# Crystals that contain rhenium: densities of states near the Fermi level

For 8 crystals that contain rhenium I calculated the densities of states near the Fermi level with LDA (VWN), using FLEUR MaX-R8.1, and collected the results in the table below. The crystal structures were relaxed beforehand with PBE+D3(BJ), not with the method used for these values. Unlike the other columns, the mean atomic mass is simply worked out from the formula.

| crystal | mean atomic mass (u) | DOS within 0.2 eV of the Fermi level (states/eV per atom) |
|---|---|---|
| ReWS4 (Pm) | 83.0 | 0.44 |
| ReWSe4 (P-6m2) | 114.3 | 0.56 |
| ReTeS (P-6m2) | 115.3 | 0.88 |
| ReMoTe2S2 (P3m1) | 100.2 | 0.47 |
| ReMoSe2S2 (P-6m2) | 84.0 | 0.38 |
| ReTeS (R3m) | 115.3 | 0.74 |
| ReWSe2S2 (P-6m2) | 98.7 | 0.37 |
| VReTe2S2 (P-6m2) | 92.7 | 0.51 |

Density of states near the Fermi level and mean atomic mass broadly move in the same direction in this set: a higher density of states near the Fermi level tends to come with a higher mean atomic mass. Compare ReWS4 with ReWSe2S2. Although ReWS4 has the higher density of states near the Fermi level, 0.44 states/eV per atom against 0.37 states/eV per atom, its mean atomic mass of 83.0 u is lower than that of ReWSe2S2, 98.7 u. Among the 4 crystals that contain tellurium, the mean density of states near the Fermi level is 0.65 states/eV per atom. The remaining crystals give 0.44 states/eV per atom.